**Computed mean nearest-neighbour distance and bulk modulus across crystals of space group Cmmm that contain copper**

Using UPET 0.3.1 with PET-OMAD-S, we computed the mean nearest-neighbour distance and bulk modulus for a set of 10 crystals of space group Cmmm that contain copper, listed in the table that follows.

| crystal | mean nearest-neighbour distance (Å) | bulk modulus (GPa) |
|---|---|---|
| Al6CuRu5 | 2.545 | 186 |
| CaCu2Pt3 | 2.624 | 145 |
| AlGaCu10Hg4 | 2.552 | 120 |
| SrHfCu8Ge2 | 2.524 | 117 |
| Cu2AuPdSn2 | 2.648 | 112 |
| TiAl8CuRh2 | 2.555 | 107 |
| SrLaCu4Si4 | 2.551 | 96 |
| Al3Cu | 2.722 | 91 |
| SrCaCu4Si4 | 2.531 | 88 |
| SrZn4Cu | 2.646 | 68 |

In this table, the mean nearest-neighbour distance and the bulk modulus show no clear relation to each other. Al3Cu stands out with the largest mean nearest-neighbour distance in the table (2.722 Å), and SrHfCu8Ge2 has the smallest mean nearest-neighbour distance (2.524 Å).